**A survey of volume per atom and band gap in crystals that contain calcium**

The table summarizes LAK results from VASP 6.6.1 for the volume per atom and band gap of 13 crystals that contain calcium. Only the mean atomic mass is not computed here. It is fixed by the formula of each crystal.

| crystal | structure | volume per atom (Å³) | band gap (eV) | mean atomic mass (u) |
|---|---|---|---|---|
| CaH12Br2O6 | P321 | 10.6 | 4.5 | 14.7 |
| CaLi2 | I4/mmm | 28.7 | 0.0 | 18.0 |
| Ca2TiSiO6 | P4/mmm | 10.5 | 2.3 | 25.2 |
| CaO | rock salt | 14.1 | 4.3 | 28.0 |
| CaSi2 | fluorite | 24.6 | 0.0 | 32.1 |
| Ca2NCl | R-3m | 19.2 | 2.8 | 32.4 |
| Ca3SiN | Pm-3m | 22.2 | 0.0 | 32.5 |
| Ca6SiGeN2 | Fm-3m | 22.3 | 0.0 | 36.9 |
| CaZr2PbO6 | P4/mmm | 14.5 | 3.4 | 52.6 |
| CaLi2ZrAs4 | P4mm | 19.6 | 0.0 | 55.6 |
| CaPd2Si2 | I4/mmm | 17.9 | 0.0 | 61.8 |
| Ca3AsBr3 | Pm-3m | 30.2 | 2.2 | 62.1 |
| SrCa2PbO | P4/mmm | 25.2 | 0.0 | 78.2 |

There is a general trend for the band gap to be smaller where the volume per atom is larger. Still, there are departures from the trend, such as Ca3AsBr3 and Ca3SiN. Here Ca3AsBr3 has the larger volume per atom, at 30.2 Å³ against 22.2 Å³, while its band gap is larger, at 2.2 eV against 0.0 eV. The volume per atom of CaH12Br2O6, 10.6 Å³, is close to that of Ca2TiSiO6, 10.5 Å³. Their band gap values, however, are clearly apart (4.5 eV for CaH12Br2O6 and 2.3 eV for Ca2TiSiO6). Of the crystals in the table, 5 contain oxygen. Their mean volume per atom is 15.0 Å³, against 23.1 Å³ for the others.